Results for crystals that contain yttrium, refractive index and minimum direct gap

Below are refractive index and minimum direct gap for 13 crystals that contain yttrium. Every value comes from PBEsol calculations done in VASP.

| crystal | structure | long-wavelength refractive index | minimum direct gap (eV) |
|---|---|---|---|
| Ba2YTaO6 | Fm-3m | 2.17 | 3.370 |
| YNbO4 | I4_1/a | 2.21 | 4.014 |
| Lu2YScO6 | R3 | 2.05 | 4.135 |
| LaYScAlO6 | R3 | 2.14 | 4.425 |
| YNbO4 | P-4m2 | 2.59 | 2.103 |
| YAl2InN4 | P-42m | 2.52 | 1.847 |
| YVO4 | I4_1/amd | 2.08 | 2.899 |
| Y2SiGeO7 | Cm | 1.84 | 4.453 |
| NaYSe2 | R-3m | 2.49 | 2.669 |
| Y2TaNbO8 | P2 | 2.20 | 3.808 |
| YInO3 | R32 | 2.12 | 2.775 |
| YHO2 | Pnma | 1.89 | 4.897 |
| LuYO3 | R32 | 2.07 | 4.204 |

Sorting by refractive index roughly reverses the order by minimum direct gap, with a higher refractive index usually meaning a smaller minimum direct gap. Compared with YInO3, YNbO4 (I4_1/a) has a higher refractive index, 2.21 against 2.12, and nevertheless a larger minimum direct gap, 4.014 eV against 2.775 eV. A further pair goes against the trend as well. Compared with Lu2YScO6, LaYScAlO6 has the higher refractive index, 2.14 against 2.05, but its minimum direct gap, at 4.425 eV, is larger than the 4.135 eV of Lu2YScO6. The refractive index of LaYScAlO6 is 2.14, close to the 2.12 of YInO3, yet the minimum direct gap is 4.425 eV for one and 2.775 eV for the other. The largest minimum direct gap in the table belongs to YHO2 (4.897 eV), the smallest minimum direct gap to YAl2InN4 (1.847 eV).